Here are 10 crystals of space group P2_1/c with their density, formation energy and band gap. The values were calculated with r2SCAN, using VASP.

```
crystal	density (g/cm³)	formation energy (eV/atom)	band gap (eV)
Ti2SiGe	5.314	-0.71	0.0
VO2	5.007	-2.59	0.0
RuAs4	7.051	-0.22	0.3
ZrSe2	5.788	-1.47	0.6
CaMgTe4	4.858	-0.95	1.7
BaPbS2	5.435	-1.56	1.9
Ge2O3	5.860	-1.48	2.2
Zn2SiSnO6	6.454	-2.00	2.9
HfGeO4	8.064	-2.81	3.3
NaBO2	2.154	-2.43	4.9
```

HfGeO4 has the highest density in the table, at 8.064 g/cm³. The lowest density belongs to NaBO2, at 2.154 g/cm³. There is no clear pattern linking the band gap to the density in these data.